Table of band gap and lattice parameter c: crystals of space group R-3m that contain nitrogen

I computed the band gap and lattice parameter c for 8 crystals of space group R-3m that contain nitrogen with BEEF-vdW, using VASP 6.6.1, and collect the results in the following table. Unlike the other columns, the mean atomic mass comes from the formula and not from any calculation.

```json
[
  {"crystal": "CaZrN2", "band gap (eV)": 0.58, "c (Å)": 16.89, "mean atomic mass (u)": 39.8},
  {"crystal": "BaZrN2", "band gap (eV)": 0.00, "c (Å)": 18.97, "mean atomic mass (u)": 64.1},
  {"crystal": "ZrPbN2", "band gap (eV)": 0.21, "c (Å)": 18.37, "mean atomic mass (u)": 81.6},
  {"crystal": "MgZn3C4N8", "band gap (eV)": 2.06, "c (Å)": 14.16, "mean atomic mass (u)": 23.8},
  {"crystal": "MgSn3C4N8", "band gap (eV)": 1.00, "c (Å)": 14.84, "mean atomic mass (u)": 33.8},
  {"crystal": "CdCN2", "band gap (eV)": 2.34, "c (Å)": 14.68, "mean atomic mass (u)": 38.1},
  {"crystal": "SrZrN2", "band gap (eV)": 0.38, "c (Å)": 17.84, "mean atomic mass (u)": 51.7},
  {"crystal": "ZnCN2", "band gap (eV)": 2.15, "c (Å)": 14.12, "mean atomic mass (u)": 26.4}
]
```

In most cases, the crystal with the larger lattice parameter c has the smaller band gap. Not every pair follows this. For CdCN2 the lattice parameter c is 14.68 Å and for MgZn3C4N8 it is 14.16 Å, so CdCN2 has the larger lattice parameter c, yet the band gap of CdCN2, 2.34 eV, is larger than that of MgZn3C4N8, 2.06 eV. Among these crystals, the band gap of CdCN2 is largest, at 2.34 eV, while that of BaZrN2 is smallest, at 0.00 eV.